We calculate the volume per atom and transverse speed of sound of 8 crystals that contain antimony with PBE, using VASP, and collect the results in the table below.

\begin{tabular}{lrrr}
\hline
crystal & structure & volume per atom (Å³) & transverse speed of sound (km/s) \\
\hline
K3Sb & P6\_3/mmc & 44.2 & 1.666 \\
Al3InSb2P2 & Pmm2 & 26.5 & 2.886 \\
CsHgSb & P6\_3/mmc & 42.4 & 1.354 \\
TaNb3Sb4 & Pmm2 & 21.4 & 2.535 \\
AlGaIn2Sb4 & Cm & 33.3 & 2.141 \\
Al2GaInSb2As2 & Pm & 28.2 & 2.443 \\
TaBi2SbO8 & Immm & 14.7 & 2.711 \\
Al6Sb5P & Cm & 28.4 & 2.819 \\
\hline
\end{tabular}

The volume per atom and the transverse speed of sound mostly move in opposite directions: where the volume per atom is larger, the transverse speed of sound is usually lower. Compare Al3InSb2P2 and TaBi2SbO8: the volume per atom is 26.5 Å³ for Al3InSb2P2 and 14.7 Å³ for TaBi2SbO8, while the transverse speed of sound is 2.886 km/s and 2.711 km/s. So Al3InSb2P2 has the larger volume per atom but a higher transverse speed of sound. Al3InSb2P2 has the highest transverse speed of sound in the table, 2.886 km/s, and CsHgSb has the lowest, 1.354 km/s.